## Crystals of space group R32 that contain oxygen: mean nearest-neighbour distance and net spin moment per atom

For 12 crystals of space group R32 that contain oxygen, mean nearest-neighbour distance and net spin moment per atom were calculated with PBE, using VASP 6.6.1. The results are collected below.

```
crystal	mean nearest-neighbour distance (Å)	net moment per atom (μB)
LiFeC2O6	1.4692	0.500
GdGa3B4O12	1.5198	0.350
LaNi2BO6	1.7674	0.195
LiFe2CuO6	1.8854	0.600
GaFeO3	1.9670	1.000
CaHfFe2O6	1.9896	0.599
SrHfFe2O6	2.0037	0.607
SrZrFe2O6	2.0191	0.000
LaSc2FeO6	2.0209	0.500
BaHfFe2O6	2.0234	0.724
CaHfRu2O6	2.0398	0.199
CrSbO3	2.0875	0.600
```

GaFeO3 has the largest net spin moment per atom in the table (1.000 μB), and SrZrFe2O6 has the smallest net spin moment per atom (0.000 μB). The table shows no clear relation between net spin moment per atom and mean nearest-neighbour distance.